### Volume per atom, band gap and density of crystals of three elements

This page collects 9 crystals of three elements together with their volume per atom, band gap and density, which we calculated with revPBE using Quantum ESPRESSO. Note on the columns: the mean atomic mass follows from the formula alone and does not depend on the calculations.

\begin{tabular}{lrrrrr}
\hline
crystal & structure & volume per atom (Å³) & mean atomic mass (u) & band gap (eV) & density (g/cm³) \\
\hline
ZrPdSn & half-Heusler & 22.05 & 105 & 0.470 & 7.94 \\
SrRh2P2 & I4/mmm & 19.05 & 71 & 0.000 & 6.19 \\
PbZrO3 & cubic perovskite & 14.88 & 69 & 2.374 & 7.73 \\
Zn2AlPd & F-43m & 14.96 & 66 & 0.000 & 7.33 \\
HfGeO4 & Cmmm & 11.47 & 53 & 1.552 & 7.60 \\
WSi3C4 & P-43m & 11.46 & 40 & 0.000 & 5.72 \\
SrTiO3 & cubic perovskite & 12.43 & 37 & 1.832 & 4.90 \\
ZnAl2O4 & spinel & 9.93 & 26 & 3.850 & 4.38 \\
Mg3ZnO4 & Pm-3m & 9.99 & 25 & 2.143 & 4.20 \\
\hline
\end{tabular}

Looking at the volume per atom, the values span from 9.93 Å³ for ZnAl2O4 to 22.05 Å³ for ZrPdSn. There is a general tendency for the volume per atom to be larger in crystals whose mean atomic mass is higher, with some exceptions. The tendency does not hold for PbZrO3 and Zn2AlPd. Although the mean atomic mass of PbZrO3 is higher (69 u against 66 u), its volume per atom is smaller than that of Zn2AlPd (14.88 Å³ against 14.96 Å³). The 5 crystals that contain oxygen have a mean volume per atom of 11.74 Å³, while the others average 16.88 Å³.